Below are 10 crystals of space group I4mm with their volume per atom, maximum atomic spin moment and formation energy. The values come from calculations with PBEsol, run in VASP. The calculations do not give the mean atomic mass. The formula does.

| crystal | volume per atom (Å³) | max. spin moment of an atom (μB) | formation energy (eV/atom) | mean atomic mass (u) |
|---|---|---|---|---|
| CoIrRu | 12.582 | 0.84 | 0.07 | 117 |
| GdAl3Ag | 19.476 | 6.81 | −0.40 | 69 |
| BaFe2BiP | 20.694 | 0.17 | −0.42 | 98 |
| Al6Co2Pt2RhRu | 12.903 | 0.42 | −0.83 | 73 |
| Ca3MnReS7 | 20.800 | 3.07 | −1.02 | 49 |
| Zr2VCN2 | 11.152 | 0.40 | −1.28 | 46 |
| TlNiAgF4 | 14.425 | 1.68 | −1.40 | 64 |
| LaScCoO4 | 11.397 | 0.91 | −2.57 | 44 |
| LaMgTiO4 | 12.097 | 0.85 | −2.68 | 39 |
| SrEuVO4 | 12.650 | 6.42 | −2.94 | 51 |

Crystals with a higher mean atomic mass mostly have a higher formation energy. The tendency does not hold for TlNiAgF4 and Ca3MnReS7. The mean atomic mass of TlNiAgF4 is higher (64 u, against 49 u for Ca3MnReS7). Its formation energy is lower (−1.40 eV/atom, against −1.02 eV/atom). SrEuVO4 and Zr2VCN2 are another exception. SrEuVO4 has the higher mean atomic mass (51 u against 46 u), but its formation energy is lower: −2.94 eV/atom against −1.28 eV/atom. Among the crystals, 3 contain oxygen. On average, their formation energy is −2.73 eV/atom. The remaining crystals average −0.75 eV/atom.